## Results for crystals of space group R3m that contain nitrogen: mean nearest-neighbour distance and estimated Vickers hardness

Runs in the unnamed code with PBEsol gave the mean nearest-neighbour distance and estimated Vickers hardness of the 7 crystals of space group R3m that contain nitrogen listed in the table.

| crystal | mean nearest-neighbour distance (Å) | estimated Vickers hardness (GPa) |
|---|---|---|
| SiGe4SnN8 | 1.90 | 24.5 |
| Al4GaN5 | 1.90 | 17.5 |
| AlGa4N5 | 1.93 | 16.3 |
| Al2GaIn2N5 | 1.95 | 11.8 |
| AlIn3N4 | 2.05 | 9.1 |
| Ga2In5N7 | 2.07 | 8.9 |
| In5AsP3N | 2.44 | 4.4 |

In most cases, a crystal with a higher estimated Vickers hardness showed a smaller mean nearest-neighbour distance.